# Calculated maximum gap near the Fermi level and maximum atomic spin moment for yttrium vacancies

The table lists 6 yttrium vacancies with their maximum gap near the Fermi level and maximum atomic spin moment. We calculated these values with PBE, using CP2K 2026.2. Structural relaxation preceded these calculations and used PBEsol.

```
crystal	crystal structure	defect	max. gap near the Fermi level (eV)	max. spin moment of an atom (μB)
YAl2GaN4	P-42m	Y vacancy, cell of 31 atoms	1.058	0.7
Y2Se2S	P-6m2	Y vacancy (6-fold site), −1% biaxial strain in the (0001) plane, cell of 34 atoms	0.816	0.2
Y2Mn2O7	Fd-3m	Y vacancy, cell of 43 atoms	0.497	2.9
Y2TeO6	R-3	Y vacancy, cell of 35 atoms	2.276	0.6
YIn2N3	P-3m1	Y vacancy, cell of 23 atoms	0.542	0.4
Y2TaNbO8	C2	Y vacancy (site 1 of 2), cell of 23 atoms	3.411	0.5
```

At 3.411 eV, the Y vacancy in Y2TaNbO8 shows the largest maximum gap near the Fermi level of the set. The Y vacancy in Y2Mn2O7 shows the smallest, with 0.497 eV. Knowing the maximum gap near the Fermi level of a crystal here does not indicate its maximum atomic spin moment in any clear way.